# Calculated mean nearest-neighbour distance and degree of spin polarisation near the Fermi level of crystals of space group P3m1 that contain cobalt

Using GPAW with PBEsol, we calculated the mean nearest-neighbour distance and degree of spin polarisation near the Fermi level of 11 crystals of space group P3m1 that contain cobalt. Here are the numbers.

| crystal | mean nearest-neighbour distance (Å) | degree of spin polarisation (%) |
|---|---|---|
| CoCu | 2.438 | 42.66 |
| Co5CuAg2 | 2.486 | 59.17 |
| Co3NiSiGe | 2.325 | 9.19 |
| CoNiCu | 2.440 | 66.43 |
| Co3NiSiSn | 2.361 | 32.21 |
| Co2Pt2SiGe | 2.366 | 35.23 |
| AlCoRh | 2.502 | 35.57 |
| CoCuRhIr | 2.565 | 16.22 |
| FeCo | 2.456 | 4.21 |
| AlCo | 2.440 | 44.12 |
| Al2Co5Cu | 2.437 | 41.40 |

We see no clear link between the degree of spin polarisation near the Fermi level and the mean nearest-neighbour distance for these crystals. The highest degree of spin polarisation near the Fermi level in the table belongs to CoNiCu (66.43 %), and the lowest to FeCo (4.21 %). The mean degree of spin polarisation near the Fermi level is 45.18 % for the group of 5 crystals that contain copper, against 26.75 % outside that group.